## Maximum zone-centre phonon frequency without LO shift, transverse speed of sound and volume per atom of crystals that contain niobium

This table lists the maximum zone-centre phonon frequency without LO shift, transverse speed of sound and volume per atom of 11 crystals that contain niobium. The values were calculated with PET-OMat-S in UPET 0.3.1.

```json
[
  {"crystal": "ZrNb2", "structure": "cubic Laves", "max. phonon at Γ, no LO shift (cm⁻¹)": 282.8, "transverse speed of sound (km/s)": 1.64, "volume per atom (Å³)": 20.37},
  {"crystal": "TiNbS4", "structure": "Cmmm", "max. phonon at Γ, no LO shift (cm⁻¹)": 394.5, "transverse speed of sound (km/s)": 2.69, "volume per atom (Å³)": 20.27},
  {"crystal": "Hf4NbN5", "structure": "Immm", "max. phonon at Γ, no LO shift (cm⁻¹)": 528.5, "transverse speed of sound (km/s)": 3.14, "volume per atom (Å³)": 11.53},
  {"crystal": "NbCo4W", "structure": "F-43m", "max. phonon at Γ, no LO shift (cm⁻¹)": 373.7, "transverse speed of sound (km/s)": 3.18, "volume per atom (Å³)": 12.33},
  {"crystal": "HfNb2WSi4", "structure": "Pm", "max. phonon at Γ, no LO shift (cm⁻¹)": 425.0, "transverse speed of sound (km/s)": 3.22, "volume per atom (Å³)": 15.62},
  {"crystal": "Ta6NbC7", "structure": "Immm", "max. phonon at Γ, no LO shift (cm⁻¹)": 619.6, "transverse speed of sound (km/s)": 3.64, "volume per atom (Å³)": 11.25},
  {"crystal": "Ta3NbC4", "structure": "Cmmm", "max. phonon at Γ, no LO shift (cm⁻¹)": 656.9, "transverse speed of sound (km/s)": 3.72, "volume per atom (Å³)": 11.28},
  {"crystal": "TiNb4CN4", "structure": "R3m", "max. phonon at Γ, no LO shift (cm⁻¹)": 653.5, "transverse speed of sound (km/s)": 3.95, "volume per atom (Å³)": 10.88},
  {"crystal": "TaNbAl6", "structure": "C2/m", "max. phonon at Γ, no LO shift (cm⁻¹)": 349.7, "transverse speed of sound (km/s)": 4.03, "volume per atom (Å³)": 16.02},
  {"crystal": "Ti4NbN5", "structure": "Immm", "max. phonon at Γ, no LO shift (cm⁻¹)": 560.9, "transverse speed of sound (km/s)": 4.95, "volume per atom (Å³)": 9.92},
  {"crystal": "NbVN2", "structure": "Imm2", "max. phonon at Γ, no LO shift (cm⁻¹)": 657.7, "transverse speed of sound (km/s)": 5.52, "volume per atom (Å³)": 9.94}
]
```

Most crystals with a larger volume per atom show a lower transverse speed of sound. This does not have to hold for every pair. One exception can be seen when TaNbAl6 is compared with Hf4NbN5. TaNbAl6 has the larger volume per atom, 16.02 Å³ against 11.53 Å³. But its transverse speed of sound is higher, 4.03 km/s against 3.14 km/s. The mean transverse speed of sound differs between two groups. It is 4.39 km/s for the 4 crystals that contain nitrogen. It is 3.16 km/s for the others. Of all crystals in the table, NbVN2 has the highest transverse speed of sound, at 5.52 km/s. ZrNb2 has the lowest transverse speed of sound, at 1.64 km/s.